**Density of states near the Fermi level and Fermi velocity of crystals that contain nickel**

Calculated values, PW91 in Elk: density of states near the Fermi level and Fermi velocity for 6 crystals that contain nickel, one row per crystal. Before these runs, the structures were relaxed with PBE. I took the mean atomic mass from the formula, not from the calculations.

```json
[
  {"crystal": "NiSi", "structure": "P6_3/mmc", "DOS within 0.2 eV of the Fermi level (states/eV per atom)": 0.51, "mean Fermi velocity (×10⁵ m/s)": 6.818, "mean atomic mass (u)": 43},
  {"crystal": "NiSi", "structure": "NiAs type", "DOS within 0.2 eV of the Fermi level (states/eV per atom)": 0.44, "mean Fermi velocity (×10⁵ m/s)": 6.970, "mean atomic mass (u)": 43},
  {"crystal": "AlNiCu", "structure": "half-Heusler", "DOS within 0.2 eV of the Fermi level (states/eV per atom)": 0.50, "mean Fermi velocity (×10⁵ m/s)": 6.904, "mean atomic mass (u)": 50},
  {"crystal": "NiRu", "structure": "R-3m", "DOS within 0.2 eV of the Fermi level (states/eV per atom)": 1.41, "mean Fermi velocity (×10⁵ m/s)": 3.467, "mean atomic mass (u)": 80},
  {"crystal": "NiSi", "structure": "CsCl type", "DOS within 0.2 eV of the Fermi level (states/eV per atom)": 0.32, "mean Fermi velocity (×10⁵ m/s)": 6.935, "mean atomic mass (u)": 43},
  {"crystal": "NiSi", "structure": "rock salt", "DOS within 0.2 eV of the Fermi level (states/eV per atom)": 0.59, "mean Fermi velocity (×10⁵ m/s)": 7.963, "mean atomic mass (u)": 43}
]
```

I see a tendency for the Fermi velocity to be lower where the mean atomic mass is higher. AlNiCu and NiSi (P6_3/mmc) do not fit the trend: mean atomic mass 50 u against 43 u, yet Fermi velocity 6.904 ×10⁵ m/s against 6.818 ×10⁵ m/s, so the Fermi velocity of AlNiCu is higher.